**Table of formation energy, effective hole mass and band gap for crystals that contain hafnium**

I ran LDA calculations in VASP for 15 crystals that contain hafnium, and the table gives the formation energy, effective hole mass and band gap that came out of them. The mean atomic mass is given by the formula and does not depend on the calculations.

| crystal | structure | formation energy (eV/atom) | hole mass (mₑ) | band gap (eV) | mean atomic mass (u) |
|---|---|---|---|---|---|
| SrLa2HfO6 | P2_1/c | -3.744 | 2.02 | 4.4 | 63.99 |
| HfTiO4 | Cmmm | -3.664 | 1.97 | 2.1 | 48.39 |
| ZrHf4TiSi2O16 | P-4m2 | -3.591 | 5.93 | 4.0 | 48.55 |
| MgHfAl2O6 | R32 | -3.423 | 0.82 | 3.9 | 35.28 |
| BaSrHfSnO6 | P4/mmm | -3.214 | 1.33 | 2.3 | 61.81 |
| HfTiSiGeO8 | I-4m2 | -3.110 | 2.16 | 2.9 | 37.92 |
| LiHf2BiO6 | R3 | -3.058 | 2.11 | 3.0 | 66.89 |
| HfGeO4 | Cmmm | -2.950 | 1.61 | 1.6 | 52.52 |
| HfTi2Pb3O9 | Cm | -2.760 | 0.50 | 2.0 | 69.32 |
| Zr3HfTe2S2O4 | P1 | -2.507 | 0.62 | 1.4 | 69.62 |
| HfSnPb2O6 | P4/mmm | -2.311 | 0.47 | 2.4 | 80.76 |
| Sr2ZrHfS5O | Cm | -2.205 | 0.35 | 0.5 | 62.13 |
| HfSi2GeN4O2 | P1 | -1.752 | 2.15 | 3.5 | 39.53 |
| HfSeS | P3m1 | -1.517 | 0.26 | 0.3 | 96.51 |
| HfHg2Se4 | I-4 | -0.490 | 0.86 | 1.0 | 127.94 |

The effective hole mass ranges from 0.26 mₑ for HfSeS to 5.93 mₑ for ZrHf4TiSi2O16. Crystals with a larger effective hole mass mostly have a larger band gap as well.

The tendency does not hold for HfTiO4 and MgHfAl2O6. The effective hole mass of HfTiO4 is 1.97 mₑ and that of MgHfAl2O6 is 0.82 mₑ, but the band gap of HfTiO4, 2.1 eV, is smaller than the 3.9 eV of MgHfAl2O6. The mean effective hole mass is 3.41 mₑ for the 3 crystals that contain silicon and 1.08 mₑ for all other crystals here.